Listed in the table are the minimum direct gap, lattice parameter a and density of 10 crystals of space group P3m1 that contain nitrogen, computed with LAK using the VASP code. The mean atomic mass in the table is not a calculated result. It follows directly from the chemical formula.

```
crystal    mean atomic mass (u)  minimum direct gap (eV)  a (Å)  density (g/cm³)
ScInN2                     46.9                     1.97  3.579             5.04
ScGaInN3                   45.3                     2.36  3.195             6.59
Ga3AlN4                    36.5                     3.01  3.193             5.30
ScGaN2                     35.7                     2.82  3.404             4.44
GaAl3N4                    25.8                     4.24  3.139             3.97
ScAlN2                     25.0                     3.63  3.332             3.28
ScBN2                      20.9                     2.75  3.134             3.29
AlBPN                      20.7                     2.02  3.172             2.97
Al2GaB3N6                  20.0                     4.46  2.879             3.92
Al5BN6                     19.1                     4.88  3.041             3.25
```

Of all the crystals in the table, ScInN2 has the largest lattice parameter a, at 3.579 Å, and Al2GaB3N6 the smallest lattice parameter a, at 2.879 Å. A higher mean atomic mass and a larger lattice parameter a tend to go together in these crystals, even if not every crystal fits the pattern. One exception is worth pointing out: ScGaInN3 has a higher mean atomic mass than ScGaN2 (45.3 u against 35.7 u), but its lattice parameter a is smaller, 3.195 Å compared with 3.404 Å. Comparing Ga3AlN4 with ScAlN2 gives another counterexample. The mean atomic mass of Ga3AlN4, at 36.5 u, is higher than the 25.0 u of ScAlN2, whereas its lattice parameter a, at 3.193 Å, is smaller than the 3.332 Å found for ScAlN2. Averaged over the 4 crystals that contain boron, the lattice parameter a is 3.056 Å. For the remaining crystals the average is 3.307 Å.